The table below collects the minimum direct gap and effective electron mass for 13 crystals of space group Cmmm, computed with r2SCAN in VASP. Before any of these calculations, the crystal structures had been relaxed with PBEsol, which is another method.

| crystal | minimum direct gap (eV) | electron mass (mₑ) |
|---|---|---|
| Mg3CdF8 | 6.14 | 0.6 |
| Ba3Zr2HfO9 | 4.05 | 0.5 |
| SiGeO4 | 3.84 | 0.4 |
| Ba3HfSn2O9 | 3.22 | 0.3 |
| HfSn2Pb3O9 | 3.17 | 0.3 |
| CaHgF4 | 3.12 | 0.6 |
| NbInO4 | 2.52 | 0.7 |
| Si3CO8 | 2.51 | 0.5 |
| ZrTi2Pb3O9 | 2.49 | 0.7 |
| SiGeSn2O8 | 2.16 | 0.3 |
| MoTe2O9 | 1.96 | 0.4 |
| TiGeO4 | 1.73 | 0.6 |
| NbSbO4 | 0.47 | 0.3 |

Here the effective electron mass doesn't say much about the minimum direct gap, and the two don't line up in any clear way. Calculations like these do not tell us whether every one of these crystals can actually be made, and some exist only on paper.